## Computed values of static permittivity, formation energy and electronic permittivity for crystals that contain zinc

The table lists the static permittivity, formation energy and electronic permittivity of 11 crystals that contain zinc, as calculated with r2SCAN+D4 in the unnamed plane-wave code. The column of mean atomic masses is taken from the formulas and does not stem from the calculations.

| crystal | mean atomic mass (u) | static relative permittivity | formation energy (eV/atom) | electronic relative permittivity |
|---|---|---|---|---|
| Zn2AlAgSO3 (Cm) | 43.2 | 9.51 | -1.6020 | 4.758 |
| Zn2AlAgS4 (I-42m) | 49.2 | 8.16 | -0.9914 | 5.418 |
| Zn2AlCuTe4 (I-42m) | 91.5 | 10.28 | -0.4772 | 8.208 |
| Zn2GaPN4 (I-4) | 35.9 | 9.79 | -0.6603 | 5.103 |
| ZnS (zinc blende) | 48.7 | 8.40 | -1.0421 | 5.432 |
| SrZn2O3 (Immm) | 44.4 | 20.69 | -2.1005 | 4.139 |
| ZnCdTe2 (Pmc2_1) | 108.2 | 10.22 | -0.5323 | 7.496 |
| Zn2GaAgS4 (I-42m) | 54.6 | 8.72 | -0.8565 | 5.854 |
| ZnS (P6_3mc) | 48.7 | 8.34 | -1.0413 | 5.413 |
| ZnS (wurtzite) | 48.7 | 8.28 | -1.0395 | 5.384 |
| Zn2AlAgS3O (Cm) | 47.2 | 8.84 | -1.1668 | 5.310 |

- Crystals with a higher electronic permittivity tend to have a higher formation energy as well.
- Against this trend, the formation energy of ZnS (zinc blende) (-1.0421 eV/atom) is lower than that of Zn2GaPN4 (-0.6603 eV/atom), even though the electronic permittivity of ZnS (zinc blende) (5.432) is higher than that of Zn2GaPN4 (5.103).
- Of all entries, the formation energy is highest for Zn2AlCuTe4 (-0.4772 eV/atom) and lowest for SrZn2O3 (-2.1005 eV/atom).
- A mean formation energy of -1.6231 eV/atom is found for the 3 crystals that contain oxygen, compared with -0.8301 eV/atom for the remainder.